Table of band gap and lattice parameter a for crystals of space group R3

The table lists band gap and lattice parameter a for 8 crystals of space group R3. All values were calculated at the rVV10 level with VASP 6.6.1.

| crystal | band gap (eV) | a (Å) |
|---|---|---|
| ScAlGaInO6 | 2.7 | 5.1996 |
| InAgTcCl6 | 0.0 | 6.8230 |
| TiCrI6 | 0.0 | 7.0096 |
| CuAgTcCl6 | 0.0 | 6.2917 |
| Zr3SeS5 | 0.7 | 6.4479 |
| Sc2GaInO6 | 2.8 | 5.3637 |
| Al2GaInO6 | 2.7 | 5.0904 |
| AgAuTcCl6 | 0.0 | 6.4467 |

A larger band gap mostly goes with a smaller lattice parameter a here. Compare Zr3SeS5 (band gap 0.7 eV, lattice parameter a 6.4479 Å) with CuAgTcCl6 (band gap 0.0 eV, lattice parameter a 6.2917 Å). Here the crystal with the larger band gap has the larger lattice parameter a. The largest lattice parameter a in the table belongs to TiCrI6, at 7.0096 Å. The smallest belongs to Al2GaInO6, at 5.0904 Å.